**Computed change in volume per atom and distance to the site's neighbours of selected point defects in crystals that contain sulfur**

Below are the change in volume per atom and distance to the site's neighbours of 12 point defects in crystals that contain sulfur, each obtained from a CHGNet 0.3.0+D3(BJ) calculation in the chgnet package.

```
crystal    crystal structure                      defect  change in volume (%)  mean distance to neighbours (Å)
SbSBr                   Pnma                      25% Pb                   1.9                           2.9753
Cu2ZnSnS4                I-4  Bi-doped, cell of 40 atoms                   0.9                           2.6414
Cd2HgSeS2               P3m1  As-doped, cell of 36 atoms                   0.5                           2.6107
Hf3SeS5                 P3m1  Zr-doped, cell of 36 atoms                   0.4                           2.6174
HfS3                  P2_1/m  Si-doped, cell of 32 atoms                   0.1                           2.6972
SrSnS3                  Pnma                    12.5% In                   0.0                           2.6287
Ga3InSe3S               P3m1  Sn-doped, cell of 32 atoms                  -0.1                           2.6540
MoSeS                  P-3m1  As-doped, cell of 36 atoms                  -0.2                           2.5151
WMoSe3S                 P3m1  Cl-doped, cell of 24 atoms                  -0.3                           2.5262
Mo2SeS3                 P3m1                     8.33% P                  -0.5                           2.4277
CuCSN                    R3m   B-doped, cell of 52 atoms                  -1.2                           1.2653
ZrHfSe2S2               P3m1   N-doped, cell of 24 atoms                  -1.9                           2.0631
```

The largest change in volume per atom belongs to SbSBr with 25% Pb, at 1.9 %. The smallest change in volume per atom belongs to N-doped ZrHfSe2S2, at -1.9 %. A larger change in volume per atom mostly goes with a larger distance to the site's neighbours in this table. As-doped Cd2HgSeS2 has a larger change in volume per atom than Sn-doped Ga3InSe3S (0.5 % against -0.1 %). Its distance to the site's neighbours is nevertheless smaller: 2.6107 Å against 2.6540 Å. Likewise, Bi-doped Cu2ZnSnS4 has a larger change in volume per atom than Si-doped HfS3 (0.9 %, 0.1 %), and still its distance to the site's neighbours of 2.6414 Å is smaller than the 2.6972 Å found for Si-doped HfS3.